Calculations with r2SCAN in GPAW provided the band gaps of the 15 crystals that contain selenium listed here. The geometries were taken from an earlier relaxation with PBE. The column with the mean atomic mass follows from the formula alone.

```json
[
  {"crystal": "Ga2Cu2Se3S", "structure": "C2", "band gap (eV)": 0.475, "mean atomic mass (u)": 66.94},
  {"crystal": "Na3Tl2Ag3Se4", "structure": "Cm", "band gap (eV)": 1.352, "mean atomic mass (u)": 93.10},
  {"crystal": "TiSnSe4", "structure": "I-4m2", "band gap (eV)": 0.274, "mean atomic mass (u)": 80.41},
  {"crystal": "Bi2SeC", "structure": "Cm", "band gap (eV)": 0.000, "mean atomic mass (u)": 127.24},
  {"crystal": "Zn2Hg2SeS3", "structure": "Pmm2", "band gap (eV)": 0.697, "mean atomic mass (u)": 88.39},
  {"crystal": "LiGaSe2", "structure": "Ama2", "band gap (eV)": 0.712, "mean atomic mass (u)": 58.65},
  {"crystal": "Fe2TeSe", "structure": "P-6m2", "band gap (eV)": 0.000, "mean atomic mass (u)": 79.57},
  {"crystal": "VSe", "structure": "NiAs type", "band gap (eV)": 0.000, "mean atomic mass (u)": 64.96},
  {"crystal": "Li8SeS3", "structure": "Pm-3m", "band gap (eV)": 3.571, "mean atomic mass (u)": 19.22},
  {"crystal": "Cu3AsSe4", "structure": "I-42m", "band gap (eV)": 0.000, "mean atomic mass (u)": 72.68},
  {"crystal": "Ga2Au2Te3Se", "structure": "Fmm2", "band gap (eV)": 0.282, "mean atomic mass (u)": 124.39},
  {"crystal": "RbHgSe", "structure": "Cmcm", "band gap (eV)": 0.000, "mean atomic mass (u)": 121.68},
  {"crystal": "NaLiHf4Cu2Se10", "structure": "Amm2", "band gap (eV)": 0.769, "mean atomic mass (u)": 92.26},
  {"crystal": "ZnFe2Se4", "structure": "spinel", "band gap (eV)": 0.000, "mean atomic mass (u)": 70.42},
  {"crystal": "ScBiSeO2", "structure": "I4mm", "band gap (eV)": 1.671, "mean atomic mass (u)": 72.98}
]
```

A mean band gap of 1.684 eV is found for the 3 crystals that contain lithium, against 0.396 eV for the remaining ones. Within this set, knowing the band gap of a crystal says little about its mean atomic mass.